# Selected crystals that contain arsenic: calculated volume per atom and density

The 12 crystals that contain arsenic below are listed with their volume per atom and density, computed by PBE in the unnamed code. The mean atomic mass is not a calculated result. It follows from the chemical formula.

```
crystal,structure,volume per atom (Å³),mean atomic mass (u),density (g/cm³)
B2As,C2/m,12.04,32,4.438
Mg2As,P6/mmm,20.93,41,3.267
As3F,I4/mmm,16.55,61,6.115
Al3InAs4,Cm,24.91,62,4.129
AlAs5,P4/mmm,26.74,67,4.156
Ga3AlAs4,Cm,23.65,67,4.703
Ga7As,P4/mmm,19.30,70,6.056
HfGa2As2,P6mm,20.17,94,7.702
AsI,rock salt,29.25,101,5.729
AsI,CsCl type,25.99,101,6.447
In5Sb2As3,P2,27.01,104,6.408
BiAsS,P4/nmm,26.25,105,6.662
```

The volume per atom ranges from 12.04 Å³ for B2As to 29.25 Å³ for AsI (rock salt). Crystals with a larger volume per atom tend to have a higher mean atomic mass. The trend does not hold for Al3InAs4 relative to Ga7As: volume per atom 24.91 Å³ against 19.30 Å³, mean atomic mass 62 u against 70 u. The crystal with the larger volume per atom thus has the lower mean atomic mass. The tendency also fails for AlAs5 relative to HfGa2As2. With a larger volume per atom (26.74 Å³ against 20.17 Å³), AlAs5 has a mean atomic mass of 67 u, which is lower than the 94 u of HfGa2As2.